The table lists 12 crystals of space group I-4m2 that contain gallium. For each one it gives the mean nearest-neighbour distance and density. All values were calculated with PBE in GPAW 26.7.0.

```
crystal,mean nearest-neighbour distance (Å),density (g/cm³)
GaIn2AsP2,2.5222,4.73
Ga3Sb2As,2.6096,5.23
Al2GaAsP2,2.4096,3.29
Ga2InP3,2.4376,4.20
AlGa2AsP2,2.4155,3.81
AlGa2Sb3,2.6905,4.90
Ga2InSb3,2.7271,5.37
SrAl3Ga,2.8080,3.52
Ga2InSb2P,2.6099,5.09
AlGa2As2P,2.4482,4.19
GaPb,2.9727,8.70
GaIn,2.9214,6.38
```

Of all crystals in the table, GaPb has the largest mean nearest-neighbour distance (2.9727 Å). Al2GaAsP2 has the smallest mean nearest-neighbour distance (2.4096 Å). Crystals with a higher density tend to have a larger mean nearest-neighbour distance as well. Not all crystals follow it. GaIn2AsP2 has a higher density than SrAl3Ga, 4.73 g/cm³ versus 3.52 g/cm³. Its mean nearest-neighbour distance, however, is smaller: 2.5222 Å versus 2.8080 Å.